# Table of ionisation energy, mean nearest-neighbour distance, surface energy and band gap for films with (11-20) faces that contain selenium

This table contains 9 films with (11-20) faces that contain selenium. Their ionisation energy, mean nearest-neighbour distance, surface energy and band gap were computed with PBE in VASP.

<table>
<tr><th>crystal</th><th>crystal structure</th><th>film</th><th>ionisation energy (eV)</th><th>mean nearest-neighbour distance (Å)</th><th>surface energy (J/m²)</th><th>band gap (eV)</th></tr>
<tr><td>Ca3Se2S(11-20)</td><td>P-6m2</td><td>10.2 Å</td><td>4.618</td><td>2.82</td><td>0.713</td><td>2.161</td></tr>
<tr><td>Mg5Se2S3(11-20)</td><td>R3m</td><td>8.2 Å</td><td>6.295</td><td>2.43</td><td>0.477</td><td>3.007</td></tr>
<tr><td>Mg3SeO2(11-20)</td><td>P-3m1</td><td>6.6 Å</td><td>4.440</td><td>2.09</td><td>0.464</td><td>0.723</td></tr>
<tr><td>Sn2Pb3SeS4(11-20)</td><td>R3m</td><td>6.4 Å</td><td>4.366</td><td>2.64</td><td>0.367</td><td>0.522</td></tr>
<tr><td>Zn5SeS4(11-20)</td><td>R3m</td><td>7.8 Å</td><td>5.994</td><td>2.31</td><td>0.364</td><td>2.274</td></tr>
<tr><td>InCuSeS(11-20)</td><td>P3m1</td><td>8.0 Å</td><td>4.909</td><td>2.39</td><td>0.232</td><td>0.259</td></tr>
<tr><td>Cd3TeSe2(11-20)</td><td>P3m1</td><td>9.0 Å</td><td>5.558</td><td>2.67</td><td>0.212</td><td>1.294</td></tr>
<tr><td>AgSbTeSe(11-20)</td><td>P3m1</td><td>8.5 Å</td><td>5.062</td><td>2.71</td><td>0.199</td><td>0.857</td></tr>
<tr><td>Zn5Te3Se2(11-20)</td><td>R3m</td><td>4.3 Å</td><td>5.557</td><td>2.50</td><td>0.175</td><td>2.329</td></tr>
</table>

In most cases, the band gap is larger where the ionisation energy is higher. One departure is seen for InCuSeS(11-20), whose ionisation energy of 4.909 eV is higher than the 4.440 eV of Mg3SeO2(11-20), while its band gap of 0.259 eV is smaller than the 0.723 eV of Mg3SeO2(11-20).